# Calculated volume per atom, density and band gap of crystals that contain potassium

This table reports calculated volume per atom, density and band gap for 9 crystals that contain potassium. The calculations were made with PW91 in GPAW 26.7.0. The mean atomic mass follows directly from the formula and does not depend on the calculations.

| crystal | structure | volume per atom (Å³) | density (g/cm³) | band gap (eV) | mean atomic mass (u) |
|---|---|---|---|---|---|
| KAlO2 | Fd-3m | 16.529 | 2.463 | 2.9 | 24.5 |
| KScO2 | R-3m | 13.886 | 3.470 | 3.7 | 29.0 |
| K5AgSe3 | P-62m | 37.199 | 2.680 | 1.1 | 60.0 |
| K3Ba | Fm-3m | 70.474 | 1.500 | 0.0 | 63.7 |
| K2S | antifluorite | 34.174 | 1.786 | 2.4 | 36.8 |
| K5AgTe3 | P-62m | 44.303 | 2.858 | 1.2 | 76.2 |
| KScSn2O6 | Pmm2 | 13.870 | 4.998 | 1.6 | 41.7 |
| K2Se | antifluorite | 38.212 | 2.277 | 2.1 | 52.4 |
| KCl | rock salt | 31.886 | 1.941 | 5.1 | 37.3 |

Crystals with a higher mean atomic mass mostly have a larger volume per atom as well. Compared with KAlO2, KScSn2O6 has a higher mean atomic mass, 41.7 u against 24.5 u. Its volume per atom, however, is smaller: 13.870 Å³ for KScSn2O6 and 16.529 Å³ for KAlO2. Of the crystals in the table, 3 contain oxygen. Their mean volume per atom is 14.762 Å³, compared with 42.708 Å³ for the remaining ones.